# Calculated maximum shift of a host atom and outward shift of the neighbours for point defects in crystals that contain oxygen

Below are maximum shift of a host atom and outward shift of the neighbours of 12 point defects in crystals that contain oxygen. They come from LDA calculations run in Quantum ESPRESSO.

```
crystal     crystal structure                                                                              defect  max. shift of a host atom (Å)  mean outward shift of neighbours (Å)
SrTiO3       cubic perovskite                                                 Sr-on-Ti antisite, cell of 35 atoms                          0.524                                   0.2
TiSiO4                   Cmmm                                                        Si vacancy, cell of 23 atoms                          0.420                                   0.2
ZrNbO4                  P-4m2                                                        Nb vacancy, cell of 23 atoms                          0.395                                   0.3
Mg3Zn5O8                 Amm2                                          Mg vacancy (site 2 of 2), cell of 31 atoms                          0.297                                   0.2
ZrTi2Pb3O9               P4mm                                           O vacancy (site 6 of 6), cell of 29 atoms                          0.285                                   0.3
VO2                  P4_2/mnm                                                         V vacancy, cell of 23 atoms                          0.279                                   0.1
NbWO4                    Cmmm                                                         W vacancy, cell of 23 atoms                          0.260                                   0.1
ZrHfSi2O8               I-4m2                                           O vacancy (site 2 of 2), cell of 35 atoms                          0.227                                  -0.2
MgZn3Cd2O6               P3m1                                          Cd vacancy (site 2 of 2), cell of 35 atoms                          0.207                                   0.0
WO3                    P4/nmm  O vacancy (next to 2 W), −0.8% biaxial strain in the (001) plane, cell of 31 atoms                          0.182                                   0.1
KLaTi2O6               P4/mmm                                                        La vacancy, cell of 39 atoms                          0.127                                   0.1
K3TaSb2O9               P-3m1                                          O vacancy (next to 2 Sb), cell of 29 atoms                          0.099                                   0.0
```

Sorting by the maximum shift of a host atom roughly sorts the crystals by the outward shift of the neighbours as well, in the same direction. One exception involves the O vacancy in ZrHfSi2O8 and the La vacancy in KLaTi2O6. Of the two, the O vacancy in ZrHfSi2O8 has the larger maximum shift of a host atom, 0.227 Å to 0.127 Å. Its outward shift of the neighbours, at -0.2 Å, is smaller than the 0.1 Å of the La vacancy in KLaTi2O6. The Sr-on-Ti antisite in SrTiO3 and the O vacancy in ZrTi2Pb3O9 form one more exception. The Sr-on-Ti antisite in SrTiO3 has the larger maximum shift of a host atom of the two, 0.524 Å against 0.285 Å. Its outward shift of the neighbours is smaller all the same, 0.2 Å against 0.3 Å.